I calculated the outward shift of the neighbours and maximum shift of a host atom of 10 point defects in crystals that contain tellurium with PBEsol, using GPAW 26.7.0, and the table lists the results.

```
crystal     crystal structure                                                                          defect  mean outward shift of neighbours (Å)  max. shift of a host atom (Å)
RhTe                NiAs type                                             Rh-on-Te antisite, cell of 32 atoms                                 -0.06                          0.085
GeTe                      R3m   Te-on-Ge antisite, −1.6% biaxial strain in the (0001) plane, cell of 32 atoms                                  0.12                          0.200
Mn2TeSe                  R-3m                                             Se-on-Mn antisite, cell of 28 atoms                                  0.51                          0.741
ZnCdTe2                  P3m1                            Te vacancy (next to 3 Cd and 1 Zn), cell of 35 atoms                                 -0.37                          0.764
BiSbTe3                     –              Sb-on-Te antisite (next to 4 Bi and 2 Sb), sheet, cell of 20 atoms                                 -0.06                          0.067
Zn6Te3SeS2               P3m1                                      Zn vacancy (site 3 of 6), cell of 35 atoms                                 -0.06                          0.182
CdPbTe2                  R-3m                                             Cd-on-Te antisite, cell of 28 atoms                                  0.04                          0.132
Te                     P3_121                                                    Te vacancy, cell of 26 atoms                                 -0.13                          0.178
Ge3TeSeS                   Cm                                             Ge-on-Te antisite, cell of 24 atoms                                 -0.25                          0.326
SnTe                     R-3m  Te-on-Sn antisite, +0.75% biaxial strain in the (0001) plane, cell of 32 atoms                                  0.06                          0.059
```

The maximum shift of a host atom ranges from 0.059 Å for the Te-on-Sn antisite in SnTe to 0.764 Å for the Te vacancy in ZnCdTe2. Sorting the crystals by maximum shift of a host atom brings no clear order into their outward shift of the neighbours.